### Band gaps of crystals that contain magnesium

This table covers 15 crystals that contain magnesium. Its columns give the band gaps. The numbers come from MS2 calculations run in VASP 6.6.1. The structures used here were not relaxed with the same method. They were relaxed beforehand with PBEsol. The column with the mean atomic mass needs no calculation. You can get it from the formula alone.

\begin{tabular}{lrr}
\hline
crystal & band gap (eV) & mean atomic mass (u) \\
\hline
Mg10AlAs (Amm2) & 0.00 & 29 \\
MgMn4CuO8 (F-43m) & 0.00 & 31 \\
CaMgTe2Se8 (I-4) & 0.00 & 79 \\
MgRe4O8 (R-3m) & 0.00 & 69 \\
Mg4SbI2N (I-4m2) & 0.17 & 61 \\
MgHgTeSe (P3m1) & 0.17 & 108 \\
MgGeN2 (P3m1) & 0.32 & 31 \\
MgCdCu4Si2Se8 (Pm) & 0.99 & 67 \\
SrMg2Sb2 (P-3m1) & 1.10 & 76 \\
MgCd3Sn2O8 (Pm) & 1.15 & 52 \\
MgGeAs2 (Pna2\_1) & 1.30 & 62 \\
MgZn2O3 (Imm2) & 1.51 & 34 \\
MgAg2SiSe4 (I-4) & 1.52 & 73 \\
MgAg2SiS4 (I-4) & 2.18 & 50 \\
MgV2O6 (C2/m) & 2.79 & 25 \\
\hline
\end{tabular}

The band gap and the mean atomic mass do not follow each other in any clear way. Knowing one does not tell you the other in this table. Take the 3 crystals that contain silicon. Their band gap averages 1.56 eV. The other crystals average 0.71 eV.